# Density and band gap across crystals that contain oxygen, computed values

This report covers 20 crystals that contain oxygen. Their density and band gap were obtained from r2SCAN calculations carried out with VASP. We list the mean atomic mass as well, but it is fixed by the formula and not computed in these runs.

| crystal | structure | density (g/cm³) | band gap (eV) | mean atomic mass (u) |
|---|---|---|---|---|
| YSc3ZrHfO10 | Cm | 4.8 | 5.02 | 40.8 |
| ScSbO4 | I-4 | 2.4 | 4.27 | 38.5 |
| Si3SnO8 | Pmmm | 5.1 | 4.00 | 27.6 |
| LuTaO4 | P-42_1m | 9.1 | 3.71 | 70.0 |
| Ba3Zr2O7 | I4/mmm | 6.1 | 3.71 | 58.9 |
| BaSrH3NO6 | P-6 | 3.8 | 3.20 | 28.2 |
| Nb2O5 | C2/c | 5.2 | 3.02 | 38.0 |
| KNbO3 | R3m | 4.6 | 2.71 | 36.0 |
| HfTi3O8 | Cm | 5.2 | 2.68 | 37.5 |
| HfTiPb2O6 | I4/m | 9.4 | 2.58 | 73.7 |
| Hf2SiGeO8 | C2/m | 7.7 | 2.25 | 48.8 |
| BaCaTi2O6 | P4/mmm | 5.1 | 2.22 | 36.9 |
| LaSc3Al4O12 | Im-3m | 4.9 | 2.10 | 28.7 |
| In4GeO8 | C2/m | 6.3 | 1.66 | 50.8 |
| V2O5 | C2/c | 4.2 | 1.56 | 26.0 |
| TiO | P-62m | 5.1 | 0.00 | 31.9 |
| Zr3MoO8 | C222 | 4.9 | 0.00 | 41.5 |
| VO2 | P4_2/mnm | 4.8 | 0.00 | 27.6 |
| LuTi2BiO6 | P4/mmm | 8.0 | 0.00 | 57.6 |
| IrRu3O8 | P2/m | 8.2 | 0.00 | 52.0 |

If you compare two crystals from the table, the one with the higher density usually also has the higher mean atomic mass. Compare Si3SnO8 with ScSbO4. Although Si3SnO8 has a higher density (5.1 g/cm³ versus 2.4 g/cm³), its mean atomic mass is lower (27.6 u versus 38.5 u). It can seem odd that ScSbO4 is less dense than Si3SnO8 while having heavier atoms. The explanation is the volume per atom, 26.44 Å³ for ScSbO4 against 8.91 Å³ for Si3SnO8. The highest density belongs to HfTiPb2O6 (9.4 g/cm³), the lowest density to ScSbO4 (2.4 g/cm³). For the 3 crystals that contain scandium, the density averages 4.0 g/cm³, compared with 6.0 g/cm³ for all the others.

Bear in mind that these calculations say nothing about whether every crystal here can be made, and some are known only on paper.